# Crystals that contain nitrogen, calculated mean nearest-neighbour distance, electronic permittivity and formation energy

Listed are 19 crystals that contain nitrogen with their mean nearest-neighbour distance, electronic permittivity and formation energy, as calculated with PBE+D3(BJ) in VASP 6.6.1.

```
crystal              mean nearest-neighbour distance (Å)  electronic relative permittivity  formation energy (eV/atom)
TiSnN2Cl2 (Pmm2)                                   2.199                              7.07                     −0.8642
NbAlBr2N2 (Pm)                                     2.188                              6.69                     −0.9301
LiH2N (P4_2/ncm)                                   1.291                              3.03                     −0.5559
CaMgHN (I4_1md)                                    2.198                              6.10                     −0.7214
LiH2N (I-4)                                        1.284                              2.79                     −0.5789
ZrHf2TiBr4N4 (Fmm2)                                2.271                              6.28                     −1.7344
KH2N (P4_2/ncm)                                    1.481                              2.85                     −0.4247
GaN (zinc blende)                                  1.956                              6.06                     −0.5622
ZrBrN (Pmmn)                                       2.345                              5.80                     −1.7838
ZrNCl (R-3m)                                       2.335                              5.61                     −1.9495
MgSiN2 (R3m)                                       1.782                              4.75                     −0.9540
Zr2BrN2Cl (Pmm2)                                   2.321                              5.63                     −1.8349
AlBPN (R3m)                                        1.765                              7.16                     −0.8155
LiH2N (P-42_1m)                                    1.291                              3.02                     −0.5630
NaAsNF (R3m)                                       2.109                              5.45                     −0.9612
NaH2N (P4_2/ncm)                                   1.388                              2.95                     −0.4160
SiGeN2 (R3m)                                       1.820                              6.38                     −0.5478
AlBN2 (P-6m2)                                      1.656                              4.45                     −0.4305
LiH2N (Fddd)                                       1.280                              2.81                     −0.5780
```

AlBPN has the highest electronic permittivity in the table, 7.16. The lowest electronic permittivity, 2.79, belongs to LiH2N (I-4). A larger mean nearest-neighbour distance generally goes with a higher electronic permittivity in this set.

Against this tendency, ZrNCl has a larger mean nearest-neighbour distance than AlBPN (2.335 Å against 1.765 Å) and still a lower electronic permittivity (5.61 against 7.16). The mean nearest-neighbour distance of MgSiN2 (1.782 Å) is close to that of AlBPN (1.765 Å), yet their electronic permittivity differs clearly, 4.75 against 7.16. Of the crystals listed, 4 contain lithium. Their mean electronic permittivity is 2.91, compared with 5.55 for the others.